**Crystals of the Cu3Au type, lattice parameter a, density of states near the Fermi level, Fermi velocity and density**

Listed below are lattice parameter a, density of states near the Fermi level, Fermi velocity and density of 11 crystals of the Cu3Au type. All values were calculated with MS-B86bl using VASP 6.6.1.

\begin{tabular}{lrrrr}
\hline
crystal & a (Å) & DOS within 0.2 eV of the Fermi level (states/eV per atom) & mean Fermi velocity (×10⁵ m/s) & density (g/cm³) \\
\hline
Al3Pt & 3.917 & 0.4 & 6.802 & 7.6 \\
VCo3 & 3.479 & 0.6 & 3.201 & 9.0 \\
TaFe3 & 3.652 & 0.6 & 3.704 & 11.9 \\
NbFe3 & 3.653 & 0.7 & 3.842 & 8.9 \\
TiIr3 & 3.836 & 0.7 & 4.836 & 18.4 \\
Fe3Mo & 3.598 & 0.7 & 4.061 & 9.4 \\
Co3Pt & 3.655 & 0.7 & 4.230 & 12.6 \\
PtRu3 & 3.806 & 0.9 & 6.282 & 15.0 \\
Fe3Pt & 3.721 & 1.0 & 3.137 & 11.7 \\
VRu3 & 3.775 & 1.1 & 4.496 & 10.9 \\
VMn3 & 3.550 & 1.4 & 3.586 & 8.0 \\
\hline
\end{tabular}

Where the Fermi velocity is higher, the lattice parameter a is mostly larger too. The tendency fails for Fe3Mo and Fe3Pt: Fermi velocity 4.061 ×10⁵ m/s against 3.137 ×10⁵ m/s, lattice parameter a 3.598 Å against 3.721 Å. The crystal with the higher Fermi velocity, Fe3Mo, has the smaller lattice parameter a. Averaged over the 3 crystals that contain vanadium, the lattice parameter a is 3.601 Å, against 3.730 Å for the rest. Lattice parameter a ranges from 3.479 Å for VCo3 to 3.917 Å for Al3Pt.